The table below lists the density, formation energy, density of states near the Fermi level and volume per atom of 12 crystals of three elements, which I calculated with PBE in VASP.

```
crystal	structure	density (g/cm³)	formation energy (eV/atom)	DOS within 0.2 eV of the Fermi level (states/eV per atom)	volume per atom (Å³)
HfMoN2	P4/nmm	11.507	-0.947	0.63	10.91
FeCo2Ni2	I4/mmm	8.737	0.009	1.14	11.07
TaV3C4	Cmmm	8.238	-0.503	0.50	9.62
In2CuSn	P-3m1	7.215	0.124	0.43	23.70
AlNi4Si	P-6m2	7.084	-0.500	0.54	11.32
Ti3WSi4	Pmm2	6.119	-0.387	0.50	14.92
PdAs2O6	P-31m	5.918	-0.895	0.46	10.98
In3B5C	Amm2	5.795	0.434	0.22	13.07
Ti2CrN3	P-3m1	5.633	-1.298	0.49	9.32
Zn2CuO3	P3m1	5.495	-1.074	0.53	12.20
NaZnSb	P4/nmm	4.642	-0.305	0.11	25.06
Sc2Ge2B	I4/mmm	4.280	-0.094	0.57	19.08
```

- Of all the crystals in the table, NaZnSb came out with the largest volume per atom, 25.06 Å³, while Ti2CrN3 came out with the smallest volume per atom, 9.32 Å³.
- Crystals with a larger volume per atom mostly had a higher formation energy as well.
- This did not hold for NaZnSb compared with In3B5C. With a larger volume per atom of 25.06 Å³ against 13.07 Å³, NaZnSb still had a lower formation energy, -0.305 eV/atom against 0.434 eV/atom.
- Another exception was Ti3WSi4. Its volume per atom of 14.92 Å³ was larger than the 11.07 Å³ of FeCo2Ni2, but its formation energy, -0.387 eV/atom, was lower than the 0.009 eV/atom of FeCo2Ni2.